**Crystals that contain germanium: Young's modulus and transverse speed of sound**

Listed below are 13 crystals that contain germanium together with their Young's modulus and transverse speed of sound. All values were obtained from r2SCAN calculations performed in the unnamed plane-wave code.

```json
[
  {"crystal": "Si3Ge (P3m1)", "Young's modulus (GPa)": 158.9, "transverse speed of sound (km/s)": 4.573},
  {"crystal": "GePb4C3 (P-43m)", "Young's modulus (GPa)": 94.3, "transverse speed of sound (km/s)": 2.030},
  {"crystal": "Si4GeSn3 (P-43m)", "Young's modulus (GPa)": 112.0, "transverse speed of sound (km/s)": 3.237},
  {"crystal": "BaSr2MgGe2O8 (P-3m1)", "Young's modulus (GPa)": 153.0, "transverse speed of sound (km/s)": 3.432},
  {"crystal": "Ge3Se2S (Immm)", "Young's modulus (GPa)": 114.3, "transverse speed of sound (km/s)": 2.996},
  {"crystal": "NbGe2 (P6_222)", "Young's modulus (GPa)": 282.8, "transverse speed of sound (km/s)": 3.808},
  {"crystal": "SiGe2SnO8 (Pm)", "Young's modulus (GPa)": 361.9, "transverse speed of sound (km/s)": 4.858},
  {"crystal": "Fe6Ge2B (P-62m)", "Young's modulus (GPa)": 219.1, "transverse speed of sound (km/s)": 3.258},
  {"crystal": "GePb2C (P-4m2)", "Young's modulus (GPa)": 53.7, "transverse speed of sound (km/s)": 1.551},
  {"crystal": "Si7Ge3SnC5 (Cm)", "Young's modulus (GPa)": 196.1, "transverse speed of sound (km/s)": 4.314},
  {"crystal": "ReGe2 (I4/mmm)", "Young's modulus (GPa)": 245.9, "transverse speed of sound (km/s)": 2.786},
  {"crystal": "TiTaGe2 (P4/mmm)", "Young's modulus (GPa)": 162.8, "transverse speed of sound (km/s)": 2.656},
  {"crystal": "GeSn2Te2Se2 (C2/m)", "Young's modulus (GPa)": 45.2, "transverse speed of sound (km/s)": 1.670}
]
```

- Values of the Young's modulus lie between 45.2 GPa, for GeSn2Te2Se2, and 361.9 GPa, for SiGe2SnO8.
- The transverse speed of sound and the Young's modulus broadly increase together: where the transverse speed of sound is higher, the Young's modulus is usually higher.
- One case that departs from this is Si3Ge, whose transverse speed of sound of 4.573 km/s exceeds the 2.786 km/s of ReGe2, while its Young's modulus of 158.9 GPa is lower than the 245.9 GPa of ReGe2.
- A second departure from the tendency appears in the comparison of Si4GeSn3 with TiTaGe2. Here Si4GeSn3 has the higher transverse speed of sound (3.237 km/s versus 2.656 km/s), whereas its Young's modulus, 112.0 GPa, is lower than the 162.8 GPa computed for TiTaGe2.